This table gives calculated values of the maximum shift of a host atom, outward shift of the neighbours and defect formation energy for 12 oxygen vacancies. All calculations were carried out with SevenNet-l3i5 in SevenNet 0.13.0.

| crystal | crystal structure | defect | max. shift of a host atom (Å) | mean outward shift of neighbours (Å) | defect formation energy (eV) |
|---|---|---|---|---|---|
| Ta2Cd2O7 | Fd-3m | O vacancy (4-fold site), cell of 43 atoms | 0.1 | 0.113 | 3.868 |
| HfSn3O8 | C2/m | O vacancy (site 3 of 3), cell of 35 atoms | 0.4 | -0.007 | 4.407 |
| Ga4SiSnO10 | Amm2 | O vacancy (site 4 of 6), cell of 47 atoms | 0.6 | -0.001 | 4.461 |
| MgGa2O4 | Imma | O vacancy (next to 3 Ga and 1 Mg), cell of 27 atoms | 0.4 | -0.028 | 5.124 |
| Y2O3 | P-3m1 | O vacancy (4-fold site), cell of 29 atoms | 0.1 | -0.048 | 6.862 |
| AgO | P4_2/mmc | O vacancy, cell of 31 atoms | 0.2 | -0.155 | 0.518 |
| BaSr7Ti8O24 | Pm-3m | O vacancy (site 2 of 2), cell of 39 atoms | 0.2 | 0.101 | 4.891 |
| LiAlAs2O7 | C2 | O vacancy (next to 1 Al, 1 As and 1 Li), cell of 32 atoms | 0.7 | 0.164 | 2.086 |
| HfGeO4 | I4_1/a | O vacancy, cell of 23 atoms | 0.4 | -0.348 | 3.919 |
| ZrHf3O8 | P2/m | O vacancy (site 2 of 4), cell of 23 atoms | 0.1 | 0.017 | 6.955 |
| SiGeSn2O8 | C2/m | O vacancy (next to 1 Ge, 1 Si and 1 Sn), cell of 35 atoms | 0.8 | -0.090 | 3.599 |
| CaSO4 | F-43m | O vacancy, cell of 23 atoms | 0.4 | -0.363 | 2.997 |

At the top of the range for outward shift of the neighbours is the O vacancy in LiAlAs2O7, with 0.164 Å. At the bottom is the O vacancy in CaSO4, with -0.363 Å. No clear trend links the outward shift of the neighbours to the defect formation energy in these results.